# The formation energy and mean nearest-neighbour distance of crystals of space group C222

Below, 13 crystals of space group C222 are compared by their formation energy and mean nearest-neighbour distance, each calculated with r2SCAN as implemented in VASP.

| crystal | formation energy (eV/atom) | mean nearest-neighbour distance (Å) |
|---|---|---|
| Al8Cu3Ir | -0.304 | 2.521 |
| Si5Pb3 | 0.418 | 2.631 |
| Zr2TiSnO8 | -3.149 | 2.009 |
| CoAuSn8 | 0.031 | 2.698 |
| SiSn | 0.429 | 2.684 |
| Sn5Pb3 | 0.110 | 3.086 |
| Al8Cu2PtRu | -0.387 | 2.535 |
| Ti2NbVSi8 | -0.497 | 2.505 |
| TiVW2N2 | -0.721 | 2.080 |
| ZrHf2TiO8 | -3.713 | 2.005 |
| Hf2GeO6 | -2.945 | 1.824 |
| HfW3O8 | -2.293 | 1.986 |
| Si11Ge | 0.435 | 2.495 |

Of all entries, Si11Ge shows the highest formation energy, 0.435 eV/atom, and ZrHf2TiO8 the lowest, -3.713 eV/atom. The mean nearest-neighbour distance and the formation energy tend to rise together, with a larger mean nearest-neighbour distance generally accompanied by a higher formation energy. Still, there are departures from the trend, such as CoAuSn8 and Si11Ge. Here CoAuSn8 has the larger mean nearest-neighbour distance, at 2.698 Å against 2.495 Å, while its formation energy is lower, at 0.031 eV/atom against 0.435 eV/atom. Likewise, the mean nearest-neighbour distance of Zr2TiSnO8 (2.009 Å) is larger than that of HfW3O8 (1.986 Å), even though the formation energy of Zr2TiSnO8 is lower: -3.149 eV/atom against -2.293 eV/atom. On average, the formation energy comes to -3.025 eV/atom for the 4 crystals that contain oxygen and to -0.054 eV/atom for the others.